Calculated values of formation energy, volume per atom and density for 9 crystals that contain chromium follow. Method: LDA. Program: VASP 6.6.1. The mean atomic mass is taken from the formula, not from any calculation. Whether each of these crystals can be made is not settled by such calculations, and some are known only on paper.

```
crystal               formation energy (eV/atom)  volume per atom (Å³)  density (g/cm³)  mean atomic mass (u)
TaCr5N6 (C2/m)                           −0.9751                   8.2              8.8                  43.7
ZrCr4N5 (I4/mmm)                         −0.8680                   9.0              6.8                  36.9
TaCrC2 (P-6)                              0.1241                  10.2             10.5                  64.2
Hf3Nb3CrN7 (Cm)                          −1.6647                  10.5             10.9                  68.9
Cr2GeC (P6_3/mmc)                        −0.1713                  10.6              7.4                  47.2
HfCrW2N2 (P4mm)                          −0.8982                  11.5             15.1                 104.4
TaCrWC (P-6m2)                            0.0697                  12.6             14.1                 107.2
CrGa4Fe2WGe4 (I-42m)                     −0.0562                  14.7              8.6                  76.4
Cr2AlBi (P2_1)                            0.5158                  15.4              9.2                  85.0
```

Crystals with a higher mean atomic mass mostly have a larger volume per atom. HfCrW2N2 is an exception: its mean atomic mass is higher than that of CrGa4Fe2WGe4 (104.4 u against 76.4 u), yet its volume per atom is smaller (11.5 Å³ against 14.7 Å³). The volume per atom ranges from 8.2 Å³ for TaCr5N6 to 15.4 Å³ for Cr2AlBi.